This memo covers 11 films with (100) faces. For each one the table gives the ionisation energy and band gap, calculated with HSE06@PBE in GPAW. All structures used here had already been relaxed with PBEsol.

| crystal | crystal structure | film | ionisation energy (eV) | band gap (eV) |
|---|---|---|---|---|
| RbTlO(100) | P4/nmm | 7.6 Å | 4.1 | 1.4 |
| BaSrO4(100) | Pmn2_1 | 10.1 Å | 4.7 | 4.0 |
| Sn2SeS(100) | Pmn2_1 | 6.2 Å | 5.2 | 1.1 |
| NaN3(100) | C2/m | 17.7 Å | 6.3 | 5.4 |
| NaInTeSe(100) | C2/m | 8.0 Å | 6.3 | 2.6 |
| RbGeCl3(100) | P2_1/m | 16.4 Å | 6.5 | 4.7 |
| MgCd2Se3(100) | I-4m2 | 8.6 Å | 6.5 | 2.6 |
| LiGaS2(100) | Pna2_1 | 9.8 Å | 6.8 | 3.6 |
| K2MgCl4(100) | I4/mmm | 4.9 Å | 7.5 | 6.0 |
| Al2O3(100) | C2/m | 11.5 Å | 8.3 | 6.2 |
| SiO2(100) | P4_32_12 | 7.5 Å | 9.4 | 7.6 |

SiO2(100) has the largest band gap in the table, at 7.6 eV, and Sn2SeS(100) the smallest band gap, at 1.1 eV. Crystals with a higher ionisation energy tend to have a larger band gap as well, though not in every case. Not every crystal fits. Compared with NaN3(100), LiGaS2(100) has a higher ionisation energy (6.8 eV versus 6.3 eV) but a smaller band gap (3.6 eV versus 5.4 eV). The 3 crystals that contain selenium have a mean band gap of 2.1 eV. For the others the mean is 4.9 eV.